## Crystals of space group P4/nmm that contain phosphorus: density, density of states near the Fermi level, formation energy and volume per atom

The table lists the density, density of states near the Fermi level, formation energy and volume per atom of 8 crystals of space group P4/nmm that contain phosphorus, which we calculate with PBEsol in the unnamed code.

```
crystal  density (g/cm³)  DOS within 0.2 eV of the Fermi level (states/eV per atom)  formation energy (eV/atom)  volume per atom (Å³)
SmCoPF               7.3                                                        2.3                     -2.0922                  14.7
ThNi2P2              9.3                                                        0.5                     -1.1209                  14.7
LaMnPO               6.1                                                        0.6                     -1.9738                  16.3
YPt2PbP             12.0                                                        0.4                     -0.6500                  19.9
ThP2                 7.7                                                        0.4                     -1.0802                  21.1
LiSnP                4.0                                                        0.4                     -0.0853                  21.4
NaSnP                3.6                                                        0.5                     -0.0813                  26.3
Lu2BiP               9.0                                                        0.2                     -0.8064                  27.3
```

The volume per atom barely separates ThP2 (21.1 Å³) from LiSnP (21.4 Å³), yet their formation energy differs clearly, at -1.0802 eV/atom and -0.0853 eV/atom. Where the volume per atom is larger, the formation energy is usually higher too. One exception involves Lu2BiP and LiSnP. The volume per atom of Lu2BiP is larger (27.3 Å³ against 21.4 Å³), but its formation energy is lower (-0.8064 eV/atom against -0.0853 eV/atom).